### Calculated bulk modulus and elastic constant C11 of crystals that contain zirconium

For 17 crystals that contain zirconium, the table reports the bulk modulus and elastic constant C11. All entries come from PBE calculations that we run in the unnamed plane-wave code.

| crystal | bulk modulus (GPa) | C11 (GPa) |
|---|---|---|
| ZrAs2S6 (P4_2/m) | 13.6 | 22.53 |
| ZrMnF6 (Fm-3m) | 69.6 | 149.01 |
| ZrGeTe (P4/nmm) | 38.8 | 162.86 |
| Zr4HfO10 (I4/m) | 238.3 | 470.62 |
| Zr2GeSnO8 (I-42m) | 185.4 | 353.13 |
| Sr2ZrHfO6 (P4/mmm) | 155.9 | 321.84 |
| ZrCoP2 (P4/nmm) | 160.0 | 276.25 |
| ZrHf5N6 (P-62m) | 256.7 | 508.95 |
| Zr3Ge3N8 (R-3m) | 188.6 | 332.70 |
| ZrPtSi (half-Heusler) | 154.8 | 220.18 |
| ZrNbCN (P3m1) | 263.4 | 499.69 |
| ZrNiF6 (Fm-3m) | 82.8 | 191.88 |
| ZrGeO4 (I4_1/a) | 202.2 | 380.46 |
| ZrSnTe (P4/nmm) | 83.1 | 138.31 |
| Zr2CN (P4/mmm) | 237.8 | 462.42 |
| ZrSiC2 (P6_3mc) | 156.6 | 263.94 |
| ZrZnF6 (Fm-3m) | 78.8 | 161.59 |

With 263.4 GPa, ZrNbCN reaches the highest bulk modulus of the set. ZrAs2S6 marks the other end with 13.6 GPa. A higher elastic constant C11 mostly goes with a higher bulk modulus in this set. One exception is ZrGeTe: its elastic constant C11 is higher than that of ZrSnTe (162.86 GPa against 138.31 GPa), yet its bulk modulus is lower (38.8 GPa against 83.1 GPa). The 4 crystals that contain nitrogen have a mean bulk modulus of 236.6 GPa, and the remaining ones a mean bulk modulus of 124.6 GPa.